Below you'll find elastic constant C44 and bulk modulus for 6 crystals that contain lanthanum. These are calculated values (optB88-vdW, run in SIESTA). The mean atomic mass column comes straight from the formula, not from the calculations.

| crystal | structure | C44 (GPa) | mean atomic mass (u) | bulk modulus (GPa) |
|---|---|---|---|---|
| LaGaO3 | cubic perovskite | 111.57 | 51.33 | 180.4 |
| La2PN | P4/mmm | 45.68 | 80.70 | 84.0 |
| LaS | rock salt | 22.42 | 85.48 | 82.6 |
| LaAg | CsCl type | 26.76 | 123.39 | 62.3 |
| LaCd | CsCl type | 38.10 | 125.66 | 53.1 |
| LaIn | CsCl type | 35.51 | 126.86 | 51.5 |

There are no exceptions at all: the sequence by mean atomic mass is the sequence by bulk modulus turned around. The highest bulk modulus here belongs to LaGaO3, at 180.4 GPa. The lowest bulk modulus belongs to LaIn, at 51.5 GPa.